**Electron affinity, ionisation energy and minimum direct gap of films that contain magnesium**

We calculate the electron affinity, ionisation energy and minimum direct gap of 13 films that contain magnesium with PBE+D3(BJ) in VASP and collect the values in the table below. All structures were relaxed with PBEsol before these calculations.

| crystal | crystal structure | film | electron affinity (eV) | ionisation energy (eV) | minimum direct gap (eV) |
|---|---|---|---|---|---|
| Mg4CdO5(010) | Immm | 8.7 Å | 2.8 | 4.96 | 2.238 |
| CaMgO2(10-10) | R-3m | 5.5 Å | 2.3 | 4.45 | 2.216 |
| SrMgO2(001) | Pnma | 16.3 Å | 2.6 | 5.47 | 2.862 |
| Mg2BrCl3(11-20) | P-6m2 | 4.3 Å | 3.4 | 7.03 | 3.662 |
| MgZnGe3O8(100) | – | 10 Å, Zn at the surface | 3.6 | 6.78 | 3.135 |
| Mg2Zn3S5(11-20) | R3m | 7.7 Å | 3.3 | 6.17 | 2.871 |
| MgGe3SnO8(100) | – | 10 Å, Sn at the surface | 2.7 | 6.06 | 3.476 |
| MgZnO2(110) | P4/mmm | 10.6 Å | 3.2 | 4.46 | 2.713 |
| Mg2Ge3O8(100) | – | 10 Å, Mg at the surface | 2.3 | 5.49 | 3.436 |
| MgZn3S4(11-20) | P3m1 | 9.6 Å | 3.3 | 6.12 | 2.806 |
| MgZn2CdS4(11-20) | P3m1 | 9.8 Å | 3.7 | 6.15 | 2.480 |
| MgSnO3(0001) | R-3 | 18.8 Å | 3.2 | 6.14 | 3.022 |
| MgSnN2(11-20) | R3m | 5.1 Å | 4.7 | 4.89 | 0.260 |

The minimum direct gap ranges from 0.260 eV for MgSnN2(11-20) to 3.662 eV for Mg2BrCl3(11-20). A higher ionisation energy tends to go with a larger minimum direct gap. Mg2Zn3S5(11-20) breaks the pattern relative to MgGe3SnO8(100). Its ionisation energy is higher (6.17 eV against 6.06 eV), and still its minimum direct gap is smaller (2.871 eV against 3.476 eV). A further counterexample comes from MgZn2CdS4(11-20) and Mg2Ge3O8(100). The ionisation energy of MgZn2CdS4(11-20) (6.15 eV) exceeds that of Mg2Ge3O8(100) (5.49 eV), yet MgZn2CdS4(11-20) has a minimum direct gap of 2.480 eV, which is smaller than the 3.436 eV of Mg2Ge3O8(100). Mg4CdO5(010) and MgSnN2(11-20) have nearly the same ionisation energy (4.96 eV and 4.89 eV) but clearly different minimum direct gaps (2.238 eV and 0.260 eV).